Table of mean nearest-neighbour distance and density for crystals of space group C222

Below are 11 crystals of space group C222 with their mean nearest-neighbour distance and density. The values come from PBEsol calculations run in VASP. The mean atomic mass is not a calculated result. It follows from the chemical formula.

| crystal | mean atomic mass (u) | mean nearest-neighbour distance (Å) | density (g/cm³) |
|---|---|---|---|
| In4AuPdSb4 | 124.97 | 2.790 | 8.526 |
| TaW2Ge6 | 109.38 | 2.628 | 11.924 |
| NiCu2Ir2Ru3 | 109.18 | 2.597 | 14.174 |
| NiCu2Ru3Mo2 | 85.11 | 2.583 | 10.851 |
| Zr3HfSi4Ge4 | 71.25 | 2.675 | 7.045 |
| TiAl8Au3 | 71.22 | 2.689 | 6.812 |
| NbAl6W2 | 69.16 | 2.642 | 7.375 |
| Li2Ta3NbIn2N8 | 61.96 | 2.149 | 9.728 |
| Ti2TaSi6 | 49.47 | 2.552 | 5.874 |
| Zr2TiNbO8 | 37.60 | 2.010 | 4.728 |
| HfSi3O8 | 32.56 | 1.805 | 5.471 |

The density ranges from 4.728 g/cm³ for Zr2TiNbO8 to 14.174 g/cm³ for NiCu2Ir2Ru3. There is a broad trend in the table. A higher mean atomic mass tends to go with a higher density, though not in every case.

Not every crystal fits. Zr3HfSi4Ge4 has the higher mean atomic mass (71.25 u, against 61.96 u for Li2Ta3NbIn2N8) but the lower density (7.045 g/cm³, against 9.728 g/cm³). The volume per atom explains the difference. For Zr3HfSi4Ge4 it is 16.8 Å³, for Li2Ta3NbIn2N8 it is 10.6 Å³. That is enough to make Zr3HfSi4Ge4 the less dense crystal, even with its heavier atoms.